Gap between filled and empty levels and defect formation energy of tellurium vacancies in crystals that contain selenium

Below are gap between filled and empty levels and defect formation energy of 10 tellurium vacancies in crystals that contain selenium, calculated with PBE+D3(BJ) using Quantum ESPRESSO.

| crystal | crystal structure | defect | gap between filled and empty levels (eV) | defect formation energy (eV) |
|---|---|---|---|---|
| Sb4Te5Se | C2/m | Te vacancy (site 3 of 3), cell of 29 atoms | 0.00 | 1.757 |
| Sb4Te3Se3 | C2/m | Te vacancy (6-fold site), cell of 29 atoms | 0.00 | 1.608 |
| Sb2TeSe2 | R-3m | Te vacancy, cell of 34 atoms | 0.00 | 1.823 |
| Bi5SbTe5Se | P3m1 | Te vacancy (site 1 of 5), cell of 35 atoms | 0.02 | 1.716 |
| InSb3Te3Se3 | P1 | Te vacancy (next to 2 In and 1 Sb), cell of 29 atoms | 0.10 | 1.198 |
| Sb2Te2Se | R3m | Te vacancy (3-fold site), cell of 34 atoms | 0.13 | 1.599 |
| GaIn3Te2Se2 | P3m1 | Te vacancy (site 1 of 2), cell of 31 atoms | 0.16 | 1.625 |
| BiSbTe2Se | R3m | Te vacancy (next to 3 Bi), cell of 34 atoms | 0.17 | 1.591 |
| In4Te2SeS | P3m1 | Te vacancy (site 1 of 2), cell of 31 atoms | 0.28 | 1.774 |
| Bi2Te2Se | R-3m | Te vacancy, cell of 34 atoms | 0.40 | 1.619 |

Here the defect formation energy and the gap between filled and empty levels look unrelated. Split the table: the 7 crystals that contain antimony average 0.06 eV in gap between filled and empty levels, the others 0.28 eV.

Energies refer to neutral defects, and the pure elements serve as the reservoir for exchanged atoms.